### Films that contain tungsten, computed mean nearest-neighbour distance and minimum direct gap

For 11 films that contain tungsten, the mean nearest-neighbour distance and minimum direct gap were calculated in Quantum ESPRESSO 7.5 with PBEsol. The results are tabulated here.

```
crystal          crystal structure                    film  mean nearest-neighbour distance (Å)  minimum direct gap (eV)
ZrCu2WO6(11-20)                R-3                  10.4 Å                                1.881                    0.987
ZnWO4(001)                       –   7 Å, O at the surface                                1.851                    2.228
Sr2ZnWO6(010)               P2_1/c                   5.6 Å                                1.935                    3.136
IrWO4(100)                 P-42_1m                   9.2 Å                                1.904                    0.276
Zn3W3S4O8(001)                   –   7 Å, S at the surface                                1.940                    1.873
CaWO4(101)                  I4_1/a                   4.7 Å                                1.858                    5.024
Zn3W3Se4O8(001)                  –  7 Å, Se at the surface                                1.999                    0.658
Hf3W2O10(001)                    –   8 Å, W at the surface                                1.930                    0.350
SrWO4(001)                  I4_1/a                   8.9 Å                                1.914                    4.356
WO3(11-20)                  P6/mmm                   8.6 Å                                1.916                    0.767
BaWO4(001)                  I4_1/a                   9.4 Å                                1.935                    4.594
```

In this set, the mean nearest-neighbour distance is no guide to the minimum direct gap. For CaWO4(101) the minimum direct gap is 5.024 eV, the largest minimum direct gap listed. For IrWO4(100) it is 0.276 eV, the smallest minimum direct gap listed. SrWO4(001) (1.914 Å) and WO3(11-20) (1.916 Å) match in mean nearest-neighbour distance. Their minimum direct gap differs: 4.356 eV for SrWO4(001), 0.767 eV for WO3(11-20).